The volume per atom, density and density of states near the Fermi level of crystals of space group I4/mmm that contain sulfur

This table collects calculated values of volume per atom, density and density of states near the Fermi level for 7 crystals of space group I4/mmm that contain sulfur. The calculations used r2SCAN as implemented in VASP 6.6.1. The column of mean atomic masses is taken from the formulas rather than computed.

| crystal | mean atomic mass (u) | volume per atom (Å³) | density (g/cm³) | DOS within 0.2 eV of the Fermi level (states/eV per atom) |
|---|---|---|---|---|
| V2S5 | 37 | 28.89 | 2.153 | 0.62 |
| Nb2S5 | 49 | 34.24 | 2.398 | 0.42 |
| Ga3SbS4 | 57 | 19.75 | 4.826 | 0.42 |
| HgGe4S5 | 65 | 20.61 | 5.248 | 0.14 |
| CsS2 | 66 | 35.57 | 3.066 | 1.47 |
| Ta2S5 | 75 | 33.90 | 3.654 | 0.41 |
| TlNi2S2 | 77 | 18.19 | 7.045 | 0.89 |

Crystals with a higher density tend to have a smaller volume per atom. CsS2 and V2S5 form an exception. The density of CsS2 (3.066 g/cm³) is higher than that of V2S5 (2.153 g/cm³). Even so, the volume per atom of CsS2 (35.57 Å³) is larger than that of V2S5 (28.89 Å³).

A larger volume per atom would by itself make CsS2 less dense than V2S5. The atoms of CsS2 are, however, heavier on average. The mean atomic mass is 66 u for CsS2 and 37 u for V2S5. This is why CsS2 is the denser crystal. Of all crystals in the table, CsS2 has the largest volume per atom, at 35.57 Å³. The smallest volume per atom belongs to TlNi2S2, at 18.19 Å³.